**Minimum optical phonon frequency and mean nearest-neighbour distance for crystals that contain tin**

Calculated values (PBE, the unnamed code) of the minimum optical phonon frequency and mean nearest-neighbour distance are tabulated for 20 crystals that contain tin.

| crystal | structure | min. optical phonon at Γ (cm⁻¹) | mean nearest-neighbour distance (Å) |
|---|---|---|---|
| CuAuSn4Bi4 | C2 | 25.00 | 2.8888 |
| Si2SnO6 | C222 | -79.02 | 1.6608 |
| Li2SnF6 | P-31m | 164.90 | 2.0189 |
| SnTeO5 | Pnma | -163.42 | 1.8624 |
| SrSnB2O6 | R-3 | 114.20 | 1.5731 |
| Fe3Sn | Fm-3m | 168.52 | 2.6064 |
| GeSnN2 | R-3m | -153.55 | 2.3207 |
| Ni3Cu3Sn2 | R-3m | 41.09 | 2.5895 |
| Si3SnC2 | P3m1 | 81.26 | 1.9953 |
| SnPb4Te2S3 | I4mm | -58.42 | 2.9686 |
| ZnSi2SnO7 | C2 | 21.57 | 1.7122 |
| ZnSnO3 | R3c | 98.87 | 2.0271 |
| ZnSnAs2 | P-4m2 | 58.81 | 2.5327 |
| SiGe2SnO8 | Pmmm | 95.38 | 1.8889 |
| CaZr2SnSe6 | P4/mmm | -114.52 | 2.8249 |
| Sn2Pb2N3F3 | Pmmm | -241.71 | 2.2804 |
| MgCdSn2O6 | R3 | 109.58 | 2.0907 |
| Mn2HgSn | Pmmm | 53.42 | 2.8791 |
| InSn | Cmme | 16.37 | 3.2543 |
| HgGeSnO | R3m | -48.14 | 2.2840 |

The minimum optical phonon frequency does not follow the mean nearest-neighbour distance in any clear way here. The minimum optical phonon frequency ranges from -241.71 cm⁻¹ for Sn2Pb2N3F3 to 168.52 cm⁻¹ for Fe3Sn. Imaginary phonon frequencies are recorded in the table with a negative sign. Any such entry shows that the structure is not stable in this form. It is not shown by these calculations that all of the crystals can be made. Some exist only on paper.